Results for crystals that contain magnesium: c/a ratio and band gap

The table lists the c/a ratio and band gap of 6 crystals that contain magnesium, which I calculated with PBE in the unnamed code.

| crystal | structure | c/a | band gap (eV) |
|---|---|---|---|
| MgO | P4_2/mnm | 0.59 | 3.4 |
| MgAl2C2 | P-3m1 | 1.72 | 1.7 |
| MgB2 | P6/mmm | 1.15 | 0.0 |
| MgTe | wurtzite | 1.63 | 2.4 |
| MgF2 | rutile | 0.66 | 6.8 |
| MgB2 | I4/mmm | 3.13 | 0.0 |

- Of all entries, MgB2 (I4/mmm) shows the largest c/a ratio, at 3.13, while the smallest c/a ratio belongs to MgO, at 0.59.
- In general, where the band gap is larger, the c/a ratio tends to be smaller.
- Compared with MgB2 (P6/mmm), MgAl2C2 has a larger band gap (1.7 eV against 0.0 eV) and still a c/a ratio that is larger (1.72 against 1.15).